Each row is one of 10 films with (0001) faces, with its calculated surface energy and mean nearest-neighbour distance. The method was MACE-MPA-0, and the program was MACE.

```json
[
  {"crystal": "Na3Bi(0001)", "crystal structure": "P6_3/mmc", "film": "9.6 Å", "surface energy (J/m²)": 0.206, "mean nearest-neighbour distance (Å)": 3.1928},
  {"crystal": "Bi(0001)", "crystal structure": "R-3m", "film": "7.8 Å", "surface energy (J/m²)": 0.159, "mean nearest-neighbour distance (Å)": 3.0753},
  {"crystal": "Al(0001)", "crystal structure": "P6_3/mmc", "film": "7.0 Å", "surface energy (J/m²)": 0.741, "mean nearest-neighbour distance (Å)": 2.8435},
  {"crystal": "In3Ni2(0001)", "crystal structure": "P-3m1", "film": "10.5 Å", "surface energy (J/m²)": 0.896, "mean nearest-neighbour distance (Å)": 2.6896},
  {"crystal": "TaGe2(0001)", "crystal structure": "P6_222", "film": "11.2 Å", "surface energy (J/m²)": 1.467, "mean nearest-neighbour distance (Å)": 2.6781},
  {"crystal": "Ir3W(0001)", "crystal structure": "P6_3/mmc", "film": "4.4 Å", "surface energy (J/m²)": 2.609, "mean nearest-neighbour distance (Å)": 2.5971},
  {"crystal": "W3Mo(0001)", "crystal structure": "R-3m", "film": "4.6 Å", "surface energy (J/m²)": 3.669, "mean nearest-neighbour distance (Å)": 2.5387},
  {"crystal": "WMo3(0001)", "crystal structure": "R-3m", "film": "3.7 Å", "surface energy (J/m²)": 3.094, "mean nearest-neighbour distance (Å)": 2.4735},
  {"crystal": "NbC(0001)", "crystal structure": "P6_3/mmc", "film": "6.7 Å", "surface energy (J/m²)": 2.086, "mean nearest-neighbour distance (Å)": 2.1327},
  {"crystal": "Al2O3(0001)", "crystal structure": "R-3c", "film": "12.9 Å", "surface energy (J/m²)": 1.543, "mean nearest-neighbour distance (Å)": 1.8241}
]
```

Surface energy and mean nearest-neighbour distance run in opposite directions, as a rule. A higher surface energy mostly comes with a smaller mean nearest-neighbour distance. W3Mo(0001) breaks the tendency. With 3.669 J/m², its surface energy is higher than the 1.543 J/m² of Al2O3(0001). Its mean nearest-neighbour distance of 2.5387 Å is larger than the 1.8241 Å of Al2O3(0001).